**Films with (001) faces: minimum direct gap, ionisation energy and electron affinity**

The table covers 10 films with (001) faces. Each row gives minimum direct gap, ionisation energy and electron affinity as calculated with PBE, using VASP. Before these calculations, PBEsol serves to relax the crystal structures.

\begin{tabular}{lrrrrr}
\hline
crystal & crystal structure & film & minimum direct gap (eV) & ionisation energy (eV) & electron affinity (eV) \\
\hline
MgTi2O5(001) & Cmcm & 15.0 Å & 2.6 & 6.078 & 3.8 \\
SnTe(001) & rock salt & 6.3 Å & 0.5 & 3.795 & 3.3 \\
AlH3(001) & Pnnm & 8.6 Å & 2.4 & 5.733 & 3.5 \\
MgGeO3(001) & C2/c & 10.2 Å & 2.5 & 6.281 & 3.8 \\
Hg2P3Cl(001) & C2/c & 3.7 Å & 2.2 & 5.285 & 3.3 \\
Ge2SnO6(001) & C2/c & 8.0 Å & 1.1 & 7.006 & 5.9 \\
LuVO4(001) & I4\_1/a & 5.5 Å & 3.0 & 7.375 & 4.4 \\
SiGeN2O(001) & P2\_1 & 19.2 Å & 3.1 & 6.479 & 3.7 \\
Si3Ge2(001) & C2/m & 10.6 Å, H-capped & 1.1 & 4.744 & 3.7 \\
Cd2P3I(001) & C2/c & 3.7 Å & 1.5 & 4.851 & 3.6 \\
\hline
\end{tabular}

SiGeN2O(001) has the largest minimum direct gap in the table, 3.1 eV, and SnTe(001) the smallest, 0.5 eV. Crystals with a larger minimum direct gap mostly have a higher ionisation energy as well, though not without exception. AlH3(001) and Ge2SnO6(001) go against this: AlH3(001) has the larger minimum direct gap (2.4 eV against 1.1 eV), yet its ionisation energy is lower, 5.733 eV against 7.006 eV. The mean minimum direct gap is 2.5 eV among the crystals that contain oxygen (there are 5) and 1.5 eV among the others.